### Exercise: volume per atom, density and formation energy of crystals that contain silicon

This exercise uses calculated data for 11 crystals that contain silicon. The table gives volume per atom, density and formation energy, obtained with PBE in VASP.

```
crystal      structure  volume per atom (Å³)  density (g/cm³)  formation energy (eV/atom)
SiGe2P4         P2_1/m                  23.3              3.0                        0.19
ZrTa3Si2Ge2       Fmmm                  17.0             10.2                       −0.23
SrGaSi            Pmna                  24.3              4.2                       −0.41
Co3Ni2Si10        R-3m                  13.0              4.9                       −0.44
Ti6TaNbSi8        Fmmm                  15.0              5.4                       −0.47
Hf3Si4N7          Immm                   9.9              8.9                       −0.47
LaTiSi2         Pmc2_1                  21.2              4.8                       −0.51
NiPd3Pt2Si3       Amm2                  14.1             11.1                       −0.69
Nb5Si3          I4/mcm                  16.2              7.0                       −0.69
HfSi2N4             Cc                  10.9              6.3                       −1.11
ZrSiO4            Fmmm                  24.2              2.1                       −2.98
```

The volume per atom ranges from 9.9 Å³ for Hf3Si4N7 to 24.3 Å³ for SrGaSi. So SrGaSi has the largest value, and Hf3Si4N7 has the smallest. There is a general trend between the density and the volume per atom. It is not strict, but a higher density mostly means a smaller volume per atom. An exception to the trend: ZrTa3Si2Ge2 has a higher density than Co3Ni2Si10 (10.2 g/cm³ against 4.9 g/cm³), but a larger volume per atom (17.0 Å³ against 13.0 Å³). The atoms of ZrTa3Si2Ge2 are heavier on average, 104 u against 38 u for Co3Ni2Si10. This is why ZrTa3Si2Ge2 is the denser crystal. Its larger volume per atom is not enough to change that. Density depends only on these two quantities. Likewise, NiPd3Pt2Si3 does not follow the tendency when set beside Hf3Si4N7. Its density of 11.1 g/cm³ is higher than the 8.9 g/cm³ of Hf3Si4N7. Its volume per atom of 14.1 Å³ is nevertheless larger than the 9.9 Å³ of Hf3Si4N7. The density of a crystal is its mean atomic mass divided by its volume per atom. For NiPd3Pt2Si3 the volume per atom is the larger one. Its mean atomic mass, however, is 95 u, compared with 53 u for Hf3Si4N7. This heavier mass makes NiPd3Pt2Si3 the denser of the two.

PBE usually gives volumes slightly larger than measured. The densities are therefore slightly too low.